Table of transverse speed of sound, formation energy and elastic constant C13: crystals that contain zinc

The table collects calculated transverse speed of sound, formation energy and elastic constant C13 for 6 crystals that contain zinc. The method was PBE, and the program VASP.

```json
[
  {"crystal": "ZnHg2Te2S", "structure": "P3m1", "transverse speed of sound (km/s)": 1.0, "formation energy (eV/atom)": -0.204, "C13 (GPa)": 27.7},
  {"crystal": "BaZnPF", "structure": "P4/nmm", "transverse speed of sound (km/s)": 2.4, "formation energy (eV/atom)": -1.907, "C13 (GPa)": 35.5},
  {"crystal": "MgZnSe2", "structure": "P4/mmm", "transverse speed of sound (km/s)": 2.7, "formation energy (eV/atom)": -0.809, "C13 (GPa)": 42.3},
  {"crystal": "MgZnSiSnO6", "structure": "R3", "transverse speed of sound (km/s)": 3.4, "formation energy (eV/atom)": -2.083, "C13 (GPa)": 17.4},
  {"crystal": "ZnGeN2", "structure": "R-3m", "transverse speed of sound (km/s)": 3.4, "formation energy (eV/atom)": 0.247, "C13 (GPa)": 77.9},
  {"crystal": "ZnSiN2", "structure": "P3m1", "transverse speed of sound (km/s)": 4.4, "formation energy (eV/atom)": -0.453, "C13 (GPa)": 76.8}
]
```

No crystal in the table exceeds ZnGeN2 in formation energy, which reaches 0.247 eV/atom there, and none falls below MgZnSiSnO6, at -2.083 eV/atom. As a rule, though not always, the crystals whose elastic constant C13 is higher are also those whose formation energy is higher. Not every pair fits, however. For MgZnSe2 and ZnHg2Te2S the elastic constant C13 is 42.3 GPa and 27.7 GPa, and the formation energy is -0.809 eV/atom and -0.204 eV/atom, so the higher elastic constant C13 here goes with the lower formation energy.